## Films that contain aluminium: density of states near the Fermi level, mean nearest-neighbour distance and work function

In this section we look at 15 films that contain aluminium, whose density of states near the Fermi level, mean nearest-neighbour distance and work function were calculated with r2SCAN in the unnamed plane-wave code and are given in the table below.

```
crystal            crystal structure                     film  DOS within 0.2 eV of the Fermi level (states/eV per atom)  mean nearest-neighbour distance (Å)  work function (eV)
AlNi4Ge3(001)                      –  12 Å, Al at the surface                                                       0.31                                2.320                3.94
Al4Cu3Ir2(100)                     –   9 Å, Ir at the surface                                                       0.47                                2.371                4.96
Al2Ni3Sn(110)                      –  12 Å, Sn at the surface                                                       0.49                                2.464                4.25
Al3Cu2(11-20)                  P-3m1                    4.1 Å                                                       0.31                                2.485                4.51
Al2Cu2Pt(001)                   C2/m                   13.4 Å                                                       0.26                                2.487                3.76
Al2In2CoAu(11-20)               R-3m                    4.2 Å                                                       0.60                                2.521                4.14
Al2InCu3(100)                      –  11 Å, In at the surface                                                       0.31                                2.548                4.21
Al4Cu3(100)                     C2/m                    4.3 Å                                                       0.33                                2.563                4.42
TiAl5Ru6(010)                   Cmmm                   12.7 Å                                                       0.82                                2.569                4.72
Al2Pt(100)                    I4/mcm                   15.2 Å                                                       0.39                                2.574                4.20
Al5W(10-10)                   P6_322                    8.5 Å                                                       0.46                                2.654                4.22
TaAl3(100)                    I4/mmm                    7.7 Å                                                       0.47                                2.694                4.37
Ti4Al3(0001)                  P6_3/m                    9.0 Å                                                       0.99                                2.721                4.36
AlAu2(001)                    I4/mmm                   17.4 Å                                                       0.26                                2.727                4.86
Zr2Al(101)                    I4/mcm                    4.2 Å                                                       1.25                                2.848                3.74
```

In this table, the work function and the density of states near the Fermi level show no clear relation to each other. The crystals TaAl3(100) and Ti4Al3(0001) have nearly the same work function, 4.37 eV and 4.36 eV, yet their density of states near the Fermi level differs clearly, at 0.47 states/eV per atom for TaAl3(100) and 0.99 states/eV per atom for Ti4Al3(0001). Of the crystals in the table, Al4Cu3Ir2(100) has the largest work function, 4.96 eV, and Zr2Al(101) the smallest, 3.74 eV.